The table below lists the longitudinal speed of sound, Drude plasma energy and Poisson's ratio of 9 crystals that contain chromium, as calculated with PBEsol in VASP.

```
crystal   structure  longitudinal speed of sound (km/s)  Drude plasma energy (eV)  Poisson's ratio
CrB            Cmcm                                10.0                       5.4             0.21
CrC         WC type                                10.5                       4.1             0.21
CrMoC2        P-3m1                                 9.4                       4.2             0.22
TiCrN          P3m1                                 8.3                       3.9             0.26
Nb2Cr2CN       P4mm                                 8.2                       5.3             0.26
NbCrC          P3m1                                 7.4                       4.1             0.28
CrAlFe2     Heusler                                 7.4                       2.3             0.28
VCr3          Fm-3m                                 7.4                       6.7             0.32
VCr       CsCl type                                 6.7                       7.5             0.39
```

Crystals with a higher longitudinal speed of sound mostly have a lower Poisson's ratio. A mean Poisson's ratio of 0.24 is found for the 4 crystals that contain carbon, compared with 0.29 for the rest.